**Table of gap between filled and empty levels, distance to the site's neighbours and maximum atomic spin moment, point defects in crystals that contain nitrogen**

Calculated values of gap between filled and empty levels, distance to the site's neighbours and maximum atomic spin moment for 9 point defects in crystals that contain nitrogen follow. Method: r2SCAN. Program: unnamed code.

| crystal | crystal structure | defect | gap between filled and empty levels (eV) | mean distance to neighbours (Å) | max. spin moment of an atom (μB) |
|---|---|---|---|---|---|
| MgCN2 | R-3m | Sb-doped, cell of 64 atoms | 1.043 | 2.501 | 0.3 |
| Mg2PN3 | Cmc2_1 | Sb-doped, cell of 48 atoms | 0.938 | 2.415 | 0.2 |
| CuPN2 | I-42d | Pd-doped, cell of 64 atoms | 0.608 | 2.200 | 0.6 |
| SiN2 | Pa-3 | Cl-doped, cell of 48 atoms | 0.262 | 2.096 | 0.3 |
| AlN | zinc blende | Li-doped, cell of 54 atoms | 0.000 | 2.054 | 0.3 |
| Li2MnN2 | P-3m1 | 12.5% C | 0.021 | 2.016 | 2.7 |
| Al2Ga3InN6 | Cm | 16.7% Mn | 0.492 | 1.998 | 3.2 |
| Al5GaN6 | P3m1 | C-doped, cell of 48 atoms | 0.000 | 1.956 | 0.4 |
| Si3N4 | Fd-3m | 3.12% C | 0.000 | 1.890 | 0.3 |

- In most cases, the gap between filled and empty levels is larger where the distance to the site's neighbours is larger.
- Compare Li-doped AlN and Al2Ga3InN6 with 16.7% Mn: distance to the site's neighbours 2.054 Å against 1.998 Å, gap between filled and empty levels 0.000 eV against 0.492 eV. Despite the larger distance to the site's neighbours, Li-doped AlN has the smaller gap between filled and empty levels.
- Li2MnN2 with 12.5% C and Al2Ga3InN6 with 16.7% Mn have nearly the same distance to the site's neighbours (2.016 Å and 1.998 Å) but clearly different gap between filled and empty levels (0.021 eV and 0.492 eV).